Band gap and birefringence of crystals of three elements

I calculated the band gap and birefringence of 10 crystals of three elements with PBEsol. The program used was Quantum ESPRESSO. The results are collected in the table. The structures used here come from an earlier relaxation with PBE. The mean atomic mass depends only on the chemical formula. It is therefore not a calculated property.

| crystal | band gap (eV) | birefringence, extraordinary less ordinary index | mean atomic mass (u) |
|---|---|---|---|
| CaCN2 (R-3m) | 3.4 | 0.503 | 20.0 |
| CsCaCl3 (cubic perovskite) | 5.1 | 0.000 | 55.9 |
| BaSnO3 (cubic perovskite) | 0.3 | 0.000 | 60.8 |
| Li4SeS (P4/mmm) | 2.8 | 0.000 | 23.1 |
| Rb2PtCl6 (Fm-3m) | 1.8 | 0.000 | 64.3 |
| Rb3BrCl2 (P-3m1) | 4.3 | 0.000 | 67.9 |
| Al3AsP2 (P3m1) | 1.3 | -0.002 | 36.3 |
| Cs3BrCl2 (P-3m1) | 4.5 | -0.003 | 91.6 |
| ScAlN2 (P3m1) | 3.1 | -0.004 | 25.0 |
| Y2InN3 (P-3m1) | 1.3 | -0.064 | 55.8 |

Of all crystals in the table, CaCN2 has the highest birefringence, at 0.503. Y2InN3 has the lowest birefringence, at -0.064. Knowing the band gap of a crystal in this table does not help much to guess its birefringence. The mean birefringence differs between two groups. It is 0.145 for the 3 crystals that contain nitrogen. It is -0.001 for the others. We should note a known trend. PBEsol usually gives band gaps that are smaller than measured.